Worked example: volume per atom and density of crystals with the fcc structure

Consider the following 12 crystals with the fcc structure. Their volume per atom and density were calculated using the unnamed plane-wave code at the r2SCAN+rVV10 level, and the results are given in the table.

| crystal | volume per atom (Å³) | density (g/cm³) |
|---|---|---|
| In | 25.74 | 7.4 |
| Rh | 13.58 | 12.6 |
| Sr | 56.32 | 2.6 |
| Ag | 16.89 | 10.6 |
| Pb | 30.45 | 11.3 |
| Ni | 10.39 | 9.4 |
| Au | 17.22 | 19.0 |
| Pd | 14.73 | 12.0 |
| Cu | 11.31 | 9.3 |
| Pt | 15.11 | 21.4 |
| Zn | 14.08 | 7.7 |
| Al | 15.83 | 2.8 |

In this table there is no clear relation between the density and the volume per atom. We recall that density is mean atomic mass divided by volume per atom. For masses in u and volumes in Å³, the conversion factor to g/cm³ is 1.6605.